The table below lists the maximum shift of a host atom and defect formation energy of 13 point defects in crystals that contain magnesium, all calculated with MACE-MPA-0 in MACE 0.3.16.

```
crystal	crystal structure	defect	max. shift of a host atom (Å)	defect formation energy (eV)
Mg2SiGeO6	R3	Si-on-Ge antisite, cell of 40 atoms	0.109	-2.8
KMgBi	P4/nmm	O interstitial, cell of 25 atoms	0.380	-2.7
Mg2Zn3CdO6	P3m1	Mg interstitial, cell of 37 atoms	2.360	-0.4
MgTi4O8	R-3m	H interstitial, cell of 27 atoms	0.133	0.2
MgRuSn4	I4/mcm	Mg vacancy, cell of 23 atoms	0.113	0.6
YMgAg	P-62m	Mg vacancy (9-fold site), cell of 26 atoms	0.824	0.8
MgZn4Te5	R3m	Te vacancy (site 4 of 5), cell of 29 atoms	1.421	2.9
MgZn3O4	Pmm2	Zn vacancy (site 2 of 2), cell of 31 atoms	0.188	4.4
MgSiN2	Pna2_1	N vacancy (site 2 of 2), cell of 31 atoms	0.102	4.5
MgGeN2	P3m1	Ge interstitial, +1.6% biaxial strain in the (0001) plane, cell of 37 atoms	1.388	5.1
MgGeO3	R-3	O vacancy, cell of 39 atoms	0.235	5.2
MgAlInO4	Imma	O vacancy (next to 2 Al, 1 In and 1 Mg), cell of 27 atoms	0.832	5.4
MgS	rock salt	S interstitial, cell of 33 atoms	0.963	5.4
```

- The maximum shift of a host atom spans from 0.102 Å for the N vacancy in MgSiN2 up to 2.360 Å for the Mg interstitial in Mg2Zn3CdO6.
- If we set the defect formation energy against the maximum shift of a host atom, no clear pattern emerges for these crystals.
- Averaged over the 3 crystals that contain zinc, the maximum shift of a host atom comes to 1.323 Å. For the remaining crystals the mean is 0.508 Å.